Mean nearest-neighbour distance and formation energy for a set of crystals that contain silver

The following values of the mean nearest-neighbour distance and formation energy refer to 8 crystals that contain silver and were obtained from AM05 calculations performed with SIESTA 5.4.2. The mean atomic mass is included for reference. It is derived from the composition, not calculated.

\begin{tabular}{lrrr}
\hline
crystal & mean nearest-neighbour distance (Å) & mean atomic mass (u) & formation energy (eV/atom) \\
\hline
AgAuS (Pnma) & 2.4329 & 112.30 & 0.122 \\
Sr2GaAgO4 (P4/mmm) & 2.1293 & 52.10 & -2.042 \\
Ag8SeS3 (Pm-3m) & 2.6710 & 86.51 & 0.037 \\
CuAg2AuPd2Sn2 (Pm) & 2.7906 & 115.81 & -0.194 \\
Li2AgBi (F-43m) & 2.9352 & 82.68 & -0.352 \\
AgSbO2 (C2/m) & 2.0853 & 65.41 & -0.712 \\
LiAgF (P2/m) & 2.1155 & 44.60 & -1.502 \\
CuAgS (Pnma) & 2.3332 & 67.83 & -0.049 \\
\hline
\end{tabular}

In general, a higher mean atomic mass goes together with a larger mean nearest-neighbour distance in this set, although the relation is not strict. An exception is AgAuS compared with Li2AgBi: its mean atomic mass is higher, 112.30 u against 82.68 u, yet its mean nearest-neighbour distance, 2.4329 Å, is smaller than the 2.9352 Å of Li2AgBi.